The Young's modulus, minimum optical phonon frequency, longitudinal speed of sound and transverse speed of sound shown here for 7 crystals of two elements were obtained by calculation, with PET-OMAD-S as the method and UPET 0.3.1 as the program.

<table>
<tr><th>crystal</th><th>structure</th><th>Young's modulus (GPa)</th><th>min. optical phonon at Γ (cm⁻¹)</th><th>longitudinal speed of sound (km/s)</th><th>transverse speed of sound (km/s)</th></tr>
<tr><td>TaW</td><td>Fd-3m</td><td>184</td><td>149.8</td><td>4.20</td><td>1.915</td></tr>
<tr><td>Ta3C2</td><td>R3m</td><td>229</td><td>76.2</td><td>4.91</td><td>2.385</td></tr>
<tr><td>Si5Pb</td><td>P2/m</td><td>91</td><td>33.5</td><td>5.27</td><td>2.886</td></tr>
<tr><td>AgMo3</td><td>P2/m</td><td>182</td><td>57.5</td><td>5.41</td><td>2.513</td></tr>
<tr><td>PtRu2</td><td>CdI2 type</td><td>397</td><td>83.4</td><td>5.64</td><td>3.137</td></tr>
<tr><td>CaSi2</td><td>CdI2 type</td><td>69</td><td>186.5</td><td>6.01</td><td>3.222</td></tr>
<tr><td>Si3Ge</td><td>Fmm2</td><td>87</td><td>115.4</td><td>6.34</td><td>3.332</td></tr>
</table>

If we compare the transverse speed of sound with the longitudinal speed of sound, we find that the two rise together for the most part. The tendency does not always hold. For Si5Pb the transverse speed of sound is 2.886 km/s, for AgMo3 it is 2.513 km/s. The longitudinal speed of sound of Si5Pb is 5.27 km/s, which is lower than the 5.41 km/s of AgMo3.